Results for films with (11-20) faces: band gap and ionisation energy

For 6 films with (11-20) faces, the table gives the band gap and ionisation energy as calculated with PBEsol+D3(BJ) in Quantum ESPRESSO. The crystal structures had been relaxed beforehand with PBE.

```
crystal          crystal structure                    film  band gap (eV)  ionisation energy (eV)
CsMgHCl2(11-20)                  –   7 Å, H at the surface            4.2                     5.3
CsNaCl2(11-20)                R-3m                  11.1 Å            4.1                     5.6
Al5AsP4(11-20)                 R3m                   7.9 Å            1.3                     5.7
ZnCdSeS(11-20)                 R3m                   8.2 Å            1.6                     5.9
CsMgICl2(11-20)                  –   7 Å, I at the surface            3.5                     6.0
CsMgCl3(11-20)                   –  7 Å, Cl at the surface            4.8                     6.8
```

The highest ionisation energy in the table belongs to CsMgCl3(11-20), the lowest ionisation energy to CsMgHCl2(11-20). The table shows no clear relation between band gap and ionisation energy.